# Computed Sommerfeld coefficients for crystals that contain sulfur

Calculated values of the Sommerfeld coefficients are reported for 14 crystals that contain sulfur. w2dynamics was used throughout, with PBEsol+DMFT as the method. Prior to these calculations, all structures were relaxed at the r2SCAN level. DMFT describes the paramagnet at 600 K. Unlike the other columns, the mean atomic mass is determined by the composition alone and was not calculated.

| crystal | structure | Sommerfeld coefficient γ (mJ/(K²·mol of atoms)) | mean atomic mass (u) |
|---|---|---|---|
| Ba3CaRu2S9 | P-3m1 | 2.051 | 62.8 |
| BeCuS2 | P-4m2 | 1.249 | 34.2 |
| VS | Pnma | 3.823 | 41.5 |
| Fe2S3 | R-3c | 1.411 | 41.6 |
| VZnCu2S4 | I-4 | 4.277 | 46.5 |
| CuS | P6_3mc | 1.950 | 47.8 |
| RuS2 | rutile | 1.011 | 55.1 |
| NbS | NiAs type | 1.811 | 62.5 |
| MoS2 | rutile | 1.719 | 53.4 |
| Ti3NiS6 | R-3 | 1.279 | 39.5 |
| TiZnCu2Se2S2 | Ama2 | 2.004 | 57.8 |
| Ti5S4 | I4/m | 2.343 | 40.8 |
| SrNiS3 | P6_3/mmc | 0.788 | 48.5 |
| Ti5SeS3 | Cm | 2.378 | 46.1 |

No clear relation between the mean atomic mass and the Sommerfeld coefficient is apparent in this table. Nearly the same mean atomic mass is calculated for VS (41.5 u) and Ti5S4 (40.8 u), while the values of the Sommerfeld coefficient, 3.823 mJ/(K²·mol of atoms) and 2.343 mJ/(K²·mol of atoms), are clearly different. Among the crystals considered, VZnCu2S4 has the largest Sommerfeld coefficient, at 4.277 mJ/(K²·mol of atoms), while the smallest Sommerfeld coefficient, 0.788 mJ/(K²·mol of atoms), is obtained for SrNiS3.